# Calculated estimated Vickers hardness, transverse speed of sound and band gap for elemental crystals

Below are the estimated Vickers hardness, transverse speed of sound and band gap of 7 elemental crystals. None of these values is measured: each was calculated with PBEsol, using the unnamed code.

```
crystal  structure  estimated Vickers hardness (GPa)  transverse speed of sound (km/s)  band gap (eV)
Ge            Ia-3                              6.20                              2.67          0.000
Ge        P6_3/mmc                              7.03                              2.97          0.000
Si            Cmcm                              7.00                              4.63          0.402
Si            Ia-3                              9.16                              4.84          0.000
Si        P6_3/mmc                              9.14                              5.10          0.295
Si         diamond                              9.28                              5.14          0.465
C           I4/mmm                             63.95                             11.22          2.263
```

There is a general tendency for the band gap to rise with the transverse speed of sound: a higher transverse speed of sound mostly goes with a larger band gap. Si (Ia-3) and Si (Cmcm) go against this tendency. The transverse speed of sound is higher for Si (Ia-3) (4.84 km/s) than for Si (Cmcm) (4.63 km/s), whereas the band gap of Si (Ia-3), 0.000 eV, is smaller than that of Si (Cmcm), 0.402 eV.